**Calculated mean nearest-neighbour distance, band gap, formation energy and effective electron mass for crystals of three elements**

Below are mean nearest-neighbour distance, band gap, formation energy and effective electron mass for 9 crystals of three elements. They come from calculations with r2SCAN, carried out in VASP 6.6.1.

```
crystal	mean nearest-neighbour distance (Å)	band gap (eV)	formation energy (eV/atom)	electron mass (mₑ)
Ga4GeO8 (C2/m)	1.8551	2.96	-2.0507	0.3
In2BN3 (P6_3mc)	1.8589	0.68	0.0950	0.1
Rb3TaO8 (I-42m)	1.8779	3.79	-1.5971	1.4
ZrSi7C8 (Pm)	1.8972	1.68	-0.2355	0.5
Zr3SiO8 (Amm2)	1.9118	4.01	-3.3485	1.4
Ca4Nb2O9 (P-3m1)	2.0777	3.53	-3.1283	0.9
BaZrO3 (cubic perovskite)	2.2814	3.66	-3.6524	0.5
CsCdF3 (cubic perovskite)	2.4296	4.08	-2.7338	0.4
LiInSe2 (I4_1/amd)	2.6966	0.75	-0.9539	0.5
```

The band gap is largest for CsCdF3, with 4.08 eV, and smallest for In2BN3, with 0.68 eV. On the whole, the band gap falls as the formation energy rises: where the formation energy is higher, the band gap is mostly smaller.

The tendency does not hold for CsCdF3 and BaZrO3. Although CsCdF3 has the higher formation energy, -2.7338 eV/atom compared with -3.6524 eV/atom, its band gap of 4.08 eV is larger than the 3.66 eV of BaZrO3. A further exception is Rb3TaO8 compared with Ca4Nb2O9. Although Rb3TaO8 has a higher formation energy (-1.5971 eV/atom versus -3.1283 eV/atom), its band gap of 3.79 eV is larger than the 3.53 eV found for Ca4Nb2O9. Averaged over the 5 crystals that contain oxygen, the band gap is 3.59 eV. For the rest it is 1.80 eV.